The table lists 9 crystals that contain carbon with their density, formation energy and volume per atom, calculated with r2SCAN in GPAW. The mean atomic mass requires no calculation beyond the formula. It is not shown by these calculations that all of the crystals can be made. Some exist only on paper.

| crystal | structure | density (g/cm³) | formation energy (eV/atom) | volume per atom (Å³) | mean atomic mass (u) |
|---|---|---|---|---|---|
| NbAl3C4 | Cmmm | 4.559 | 0.1437 | 10.10 | 27.7 |
| Ca2YPC | P4/mmm | 3.153 | −0.5864 | 22.33 | 42.4 |
| Ge5Sn2C | P3m1 | 5.668 | 0.3284 | 22.44 | 76.6 |
| Ti3Mo3C2N4 | P3m1 | 7.018 | −0.8773 | 10.09 | 42.6 |
| Ba2Ag2CS | P-6m2 | 6.122 | −0.1839 | 24.16 | 89.1 |
| Ti2Ta2NbVC6 | Amm2 | 8.843 | −0.8082 | 10.54 | 56.1 |
| Ti3Ta3Al2C4 | P-3m1 | 8.430 | −0.8390 | 12.94 | 65.7 |
| Hf5CN4 | I4/m | 13.510 | −1.7839 | 11.81 | 96.0 |
| Si2C | C222_1 | 3.045 | 0.4085 | 12.40 | 22.7 |

Crystals with a higher density mostly have a lower formation energy. Ge5Sn2C and Ca2YPC run against this. Ge5Sn2C has the higher density (5.668 g/cm³ against 3.153 g/cm³), but its formation energy, 0.3284 eV/atom, is higher than the −0.5864 eV/atom of Ca2YPC.

A further exception is found for Ti2Ta2NbVC6 and Ti3Mo3C2N4: Ti2Ta2NbVC6 has the higher density (8.843 g/cm³ against 7.018 g/cm³), yet its formation energy is higher than that of Ti3Mo3C2N4 (−0.8082 eV/atom against −0.8773 eV/atom). Of all entries, the density is highest for Hf5CN4, at 13.510 g/cm³, and lowest for Si2C, at 3.045 g/cm³.